For 11 crystals that contain gold, the minimum optical phonon frequency and longitudinal speed of sound given here were obtained from PET-OMat-S calculations carried out with UPET 0.3.1.

```
crystal              min. optical phonon at Γ (cm⁻¹)  longitudinal speed of sound (km/s)
AuSn2Sb (P-3m1)                                 42.8                                2.38
CrAu7 (Fm-3m)                                   49.2                                2.57
CuAuBiSb (P3m1)                                 53.5                                3.01
NaLiAu2Ge2 (Imm2)                               41.7                                3.14
Mg2InAu (Pmm2)                                  42.8                                3.19
CuAu2Pt3Sn6 (P-3m1)                             28.8                                3.27
AlIn4AuAs5P (Cm)                                38.5                                3.81
AuRuGe2 (Pmn2_1)                                52.5                                4.19
Co2AuSn (P4/mmm)                                86.7                                4.29
Cu7Au (Fm-3m)                                   80.4                                4.36
AlGa3Au2P6 (Cm)                                 35.8                                4.41
```

No evident connection between the longitudinal speed of sound and the minimum optical phonon frequency emerges from these data. Cu7Au and AlGa3Au2P6 have nearly the same longitudinal speed of sound, 4.36 km/s and 4.41 km/s, but clearly different values of the minimum optical phonon frequency, 80.4 cm⁻¹ and 35.8 cm⁻¹. At one end of the range stands Co2AuSn, whose minimum optical phonon frequency of 86.7 cm⁻¹ is the highest in the table, and at the other end CuAu2Pt3Sn6, with 28.8 cm⁻¹.